Density, mean nearest-neighbour distance and formation energy of crystals that contain nitrogen, calculated values

Using SevenNet with SevenNet-l3i5+D3(BJ), the density, mean nearest-neighbour distance and formation energy were calculated for 11 crystals that contain nitrogen, and the results are collected below.

| crystal | density (g/cm³) | mean nearest-neighbour distance (Å) | formation energy (eV/atom) |
|---|---|---|---|
| ScAlN2 (P3m1) | 3.4 | 1.933 | -1.56 |
| Mg2SiGeN4 (Pc) | 3.8 | 1.842 | -1.03 |
| YAlN2 (P-6m2) | 4.3 | 2.149 | -1.14 |
| YSc2Al2N5 (Immm) | 4.6 | 2.119 | -1.55 |
| YSc4N5 (Immm) | 4.7 | 2.235 | -2.03 |
| SiGeSnN4 (Pm) | 5.0 | 1.820 | -0.36 |
| Al2GaInN4 (P-42m) | 5.2 | 1.944 | -0.87 |
| AlGa2N3 (Cmc2_1) | 5.2 | 1.909 | -0.92 |
| GaN (wurtzite) | 6.0 | 1.953 | -0.61 |
| ScInN2 (Imma) | 6.5 | 2.275 | -0.96 |
| Os2P2NCl (Pc) | 9.9 | 2.013 | 0.05 |

Formation energy and density broadly go together in this set, with a higher formation energy usually matched by a higher density. SiGeSnN4 and ScInN2 run against this tendency. The formation energy of SiGeSnN4 is higher (-0.36 eV/atom against -0.96 eV/atom), yet its density is lower (5.0 g/cm³ against 6.5 g/cm³). Mg2SiGeN4 and YSc4N5 also do not follow the trend. The formation energy is higher for Mg2SiGeN4 (-1.03 eV/atom) than for YSc4N5 (-2.03 eV/atom), while the density of Mg2SiGeN4 (3.8 g/cm³) is lower than that of YSc4N5 (4.7 g/cm³). In terms of density, Os2P2NCl (9.9 g/cm³) and ScAlN2 (3.4 g/cm³) mark the two ends of the range.